# Computed maximum atomic spin moment, density of states near the Fermi level and degree of spin polarisation near the Fermi level of crystals of three elements

The values of maximum atomic spin moment, density of states near the Fermi level and degree of spin polarisation near the Fermi level in the table come from WC calculations in GPAW on 11 crystals of three elements. The crystal structures stem from an earlier PBEsol relaxation. We derive the mean atomic mass from the formula, not from the calculations.

```
crystal   structure  max. spin moment of an atom (μB)  DOS within 0.2 eV of the Fermi level (states/eV per atom)  mean atomic mass (u)  degree of spin polarisation (%)
CoCuAg2        Pmm2                               1.6                                                        0.9                  84.6                            67.34
Zn2CrGe2       Imm2                               2.0                                                        0.4                  65.6                            21.07
Ce2AuO4      I4/mmm                               0.7                                                        1.7                  77.3                            88.61
MnCdTe2       P-3m1                               4.0                                                        0.5                 105.6                             7.33
AlCo2Cu      P4/mmm                               0.6                                                        1.2                  52.1                            72.78
LiFeS2     I4_1/amd                               2.2                                                        0.8                  31.7                            66.05
CaMn2Sb2      P-3m1                               2.8                                                        1.0                  78.7                            33.82
FeNiB2         Amm2                               0.9                                                        0.4                  34.0                             6.59
LaFeO3         R-3c                               2.5                                                        0.6                  48.6                            64.71
MnFeAs        P-62m                               2.9                                                        0.6                  61.9                            65.76
NaCoF3         Cmcm                               2.6                                                        1.0                  27.8                           100.00
```

- A higher degree of spin polarisation near the Fermi level tends to go with a higher density of states near the Fermi level in this set.
- LiFeS2 and CaMn2Sb2 run against this tendency: LiFeS2 has the higher degree of spin polarisation near the Fermi level of the two (66.05 % against 33.82 %), yet its density of states near the Fermi level, 0.8 states/eV per atom, is lower than that of CaMn2Sb2, 1.0 states/eV per atom.
- The degree of spin polarisation near the Fermi level ranges from 6.59 % for FeNiB2 to 100.00 % for NaCoF3.